Table of band gap and effective electron mass for crystals that contain sulfur

Here are 12 crystals that contain sulfur. The columns show band gap and effective electron mass. These are calculated values. The method is PBEsol, and the program is Quantum ESPRESSO 7.5. The mean atomic mass is not a calculated result. It follows from the formula.

```
crystal      structure  band gap (eV)  mean atomic mass (u)  electron mass (mₑ)
Rb2SeS2N2O3         Pm            1.0                 39.00                1.19
WMoS6             P2_1            1.0                 59.02                0.75
Pb5TeS4          I-4m2            0.4                129.18                0.65
SrS          rock salt            2.3                 59.84                0.40
Al2CS             P3m1            1.5                 24.51                0.38
Na6S5O            P31m            0.9                 26.19                0.35
K4Li4TeS3         I4mm            2.8                 33.99                0.31
KLaHf2S6        P4/mmm            0.4                 72.73                0.24
Mg3CdSe2S2        Cmm2            2.1                 50.92                0.20
MgZn3SeS3          R3m            1.6                 49.45                0.16
Cd5TeS4          I-4m2            0.4                 81.79                0.08
Cd5Te2Se2S        Imm2            0.4                100.73                0.05
```

Compare the effective electron mass with the mean atomic mass. No clear pattern appears. Consider the crystals that contain cadmium. There are 3 of them. On average their effective electron mass is 0.11 mₑ, against 0.49 mₑ for the others.